For each of 18 films that contain calcium, the table gives the ionisation energy and band gap as calculated with PBEsol in VASP.

| crystal | crystal structure | film | ionisation energy (eV) | band gap (eV) |
|---|---|---|---|---|
| CaFeSO(11-20) | P6_3mc | 5.6 Å | 4.095 | 0.18 |
| CaMgSi(010) | – | 9 Å, Mg at the surface | 3.347 | 0.30 |
| Ca2AuN(110) | Cmcm | 3.4 Å | 2.631 | 0.58 |
| Ca4SiGe(101) | P4/mmm | 12.3 Å | 2.866 | 0.64 |
| CaCd2Sb2(10-11) | – | 7 Å, Ca at the surface | 4.461 | 0.65 |
| CaCuSb(11-20) | P6_3/mmc | 8.8 Å | 3.982 | 0.75 |
| CaScTlN2(11-20) | R3m | 3.4 Å | 3.063 | 1.00 |
| Ca2BrN(11-20) | R-3m | 3.7 Å | 2.972 | 1.15 |
| CaTe(110) | rock salt | 15.6 Å | 4.280 | 1.26 |
| BaCaCu2O3(100) | – | 13 Å, Ca at the surface | 4.012 | 1.47 |
| CaPbTeS(11-20) | – | 9 Å, S at the surface | 4.587 | 1.47 |
| Ca3CdO4(110) | P4/mmm | 4.8 Å | 4.130 | 1.89 |
| Ca2SnO4(010) | Pbam | 14.5 Å | 5.121 | 2.72 |
| SrCaH4(010) | – | 14 Å, H at the surface | 3.867 | 2.77 |
| SrCa4S5(11-20) | R-3m | 4.0 Å | 4.880 | 2.88 |
| CaH2(010) | Pnma | 3.5 Å | 5.071 | 3.20 |
| CaAl2O4(010) | P2_1/m | 5.7 Å | 5.463 | 3.83 |
| CaF2(010) | Pnma | 5.3 Å | 8.461 | 6.91 |

On the whole, the band gap rises with the ionisation energy. For CaFeSO(11-20) and Ca2BrN(11-20) the order is different: CaFeSO(11-20) has the higher ionisation energy (4.095 eV versus 2.972 eV), while its band gap (0.18 eV) is smaller than that of Ca2BrN(11-20) (1.15 eV).